# Table of effective hole mass and volume per atom for crystals of two elements

Listed are 14 crystals of two elements. For each, effective hole mass and volume per atom were calculated with HSE06+D3, using VASP 6.6.1.

| crystal | hole mass (mₑ) | volume per atom (Å³) |
|---|---|---|
| SnS2 (R-3m) | 0.8 | 23.68 |
| Te2C (P4_2/mnm) | 0.7 | 40.35 |
| CS14 (R-3m) | 2.9 | 27.90 |
| InS (R-3m) | 0.4 | 27.05 |
| Bi2Te3 (R3m) | 0.2 | 35.06 |
| HfS3 (P2_1/m) | 0.8 | 20.58 |
| HgCl (I4/mmm) | 1.3 | 28.78 |
| PbO (Pbcm) | 4.3 | 20.08 |
| MoS2 (P6_3/mmc) | 0.7 | 17.64 |
| PtS2 (CdI2 type) | 1.2 | 18.46 |
| TiS3 (P2_1/m) | 0.6 | 18.45 |
| BaO (rock salt) | 0.9 | 20.90 |
| MoS2 (R3m) | 0.7 | 17.64 |
| CS2 (Pbcn) | 1.4 | 30.32 |

No clear dependence of effective hole mass on volume per atom is apparent in these data. The 3 crystals that contain carbon have a mean volume per atom of 32.86 Å³. For the others, the mean is 22.57 Å³.